Crystals that contain beryllium compared by elastic constant C13, density and mean nearest-neighbour distance

The table lists elastic constant C13, density and mean nearest-neighbour distance for 10 crystals that contain beryllium, calculated with SevenNet-0 in SevenNet. The mean atomic mass is not a result of the calculations. It follows directly from the formula.

```
crystal,C13 (GPa),density (g/cm³),mean nearest-neighbour distance (Å),mean atomic mass (u)
BeFeNi2 (P4/mmm),136.5,7.396,2.3438,46
ZnBe2Cd2Te5 (R3m),30.7,5.406,2.5757,95
BeTe (wurtzite),39.7,4.975,2.4558,68
BeGeN2 (I-42d),153.4,4.864,1.8017,27
Be3HgSeS3 (P3m1),57.8,4.841,2.2002,50
BeNiO2 (P3m1),80.9,4.478,1.7189,25
Be7HgTe2S6 (P3m1),41.6,4.161,2.1542,44
Zn2Be2SeS3 (P3m1),40.1,3.702,2.2271,40
Y2BeP2S (P-6m2),49.6,3.104,2.3948,47
BeS (wurtzite),54.8,2.355,2.1103,21
```

Crystals with a larger mean nearest-neighbour distance mostly have a lower elastic constant C13. Compare BeFeNi2 with Be7HgTe2S6. With 2.3438 Å, BeFeNi2 has a larger mean nearest-neighbour distance than Be7HgTe2S6 (2.1542 Å), and still its elastic constant C13 of 136.5 GPa is higher than that of Be7HgTe2S6, which is 41.6 GPa.

Not all of the crystals listed here are necessarily possible to make, and calculations of this kind cannot tell. Some exist only on paper.